For 13 crystals of three elements, band gaps were computed using HSEsol in VASP 6.6.1, and the results are collected below. Geometries come from an earlier relaxation with PBEsol. The column for mean atomic mass is taken from the formula of each crystal.

| crystal | structure | band gap (eV) | mean atomic mass (u) |
|---|---|---|---|
| LiNiH2 | P4/mmm | 0.0 | 16.91 |
| MgSiO3 | R-3 | 7.9 | 20.08 |
| MnCr2O4 | I4_1md | 3.8 | 31.85 |
| Ca3SiO | Imma | 0.6 | 32.86 |
| Mg4Ta2O9 | P-3c1 | 5.8 | 40.21 |
| Al3As2N | I-4m2 | 1.0 | 40.80 |
| AlAgO2 | R-3m | 2.9 | 41.71 |
| B2SbAs | R3m | 1.2 | 54.58 |
| Cu4Br3Cl | P-43m | 2.1 | 66.17 |
| Ga5BAs6 | P3m1 | 0.5 | 67.41 |
| CsCu2Br3 | Cmcm | 3.4 | 83.29 |
| BiSbSe3 | Cc | 0.6 | 113.53 |
| HfPtGe | half-Heusler | 1.6 | 148.73 |

Within this set, the band gap cannot be read off from the mean atomic mass. Mean band gap: 4.2 eV for the 5 crystals that contain oxygen, 1.3 eV for all others.